**Results for films that contain rhodium: work function and surface energy**

The table lists the work function and surface energy of 10 films that contain rhodium, calculated with PBE in VASP.

```
crystal         crystal structure   film  work function (eV)  surface energy (J/m²)
RhIrO4(100)                  Cmmm  6.4 Å                6.31                  1.516
Rh2S3(0001)                  R-3c  5.3 Å                5.01                  0.901
CoRhAs(010)                  Pnma  7.6 Å                4.77                  1.498
Al2NiRh(110)               P4/mmm  6.3 Å                4.74                  1.622
Al2RhRu(110)               P4/mmm  6.4 Å                4.72                  2.122
HfRh3(111)             Cu3Au type  6.8 Å                4.66                  2.138
CuRh(11-20)               WC type  5.3 Å                4.57                  1.939
SrRh2Ge2(101)              I4/mmm  7.9 Å                4.25                  1.209
LaRhGe3(100)                 I4mm  4.5 Å                4.21                  0.965
BaAgRhAs2(100)              I-4m2  8.9 Å                3.86                  0.416
```

The work function spans from 3.86 eV for BaAgRhAs2(100) to 6.31 eV for RhIrO4(100). Across these crystals, the work function does not follow the surface energy in any evident way.